Calculated values of density of states near the Fermi level and work function follow for 16 films that contain aluminium. Method: LDA. Program: Quantum ESPRESSO 7.5. The input structures had already been relaxed using PBE.

```
crystal          crystal structure                    film  DOS within 0.2 eV of the Fermi level (states/eV per atom)  work function (eV)
Y2AlGe2Sn(100)                   –  10 Å, Y at the surface                                                      0.516               3.417
Zr2Al(101)                  I4/mcm                  16.9 Å                                                      1.147               3.881
LaAl2Ge2(11-20)              P-3m1                   6.5 Å                                                      0.331               3.891
Sc2Al(11-20)                     –  7 Å, Sc at the surface                                                      1.384               3.990
AlIn(101)                   P4/mmm                  12.9 Å                                                      0.472               4.186
ZrAl3(100)                       –  8 Å, Al at the surface                                                      0.697               4.372
Zr2Al3Ir3(100)                   –  8 Å, Ir at the surface                                                      0.715               4.482
Ta2Al3In3(100)                   –  8 Å, In at the surface                                                      0.649               4.526
Al2Mo(010)                    Cmmm                  18.2 Å                                                      0.841               4.554
TaAl3(100)                       –  8 Å, Al at the surface                                                      0.535               4.564
AlFe(110)                CsCl type                  10.2 Å                                                      1.054               4.803
Al3NiPt(11-20)                P3m1                   8.3 Å                                                      0.346               4.920
TaAlRu2(110)                P4/mmm                   8.8 Å                                                      0.616               4.945
Al3PtIr(11-20)                P3m1                   8.4 Å                                                      0.476               5.002
AlNiRu2(101)                     –  8 Å, Al at the surface                                                      1.224               5.014
AlNiCu(110)                   Imm2                  10.5 Å                                                      0.486               5.043
```

The work function does not follow the density of states near the Fermi level in any clear way in this set. For crystals that contain nickel (3 of them), the average work function is 4.992 eV. For the others it is 4.355 eV.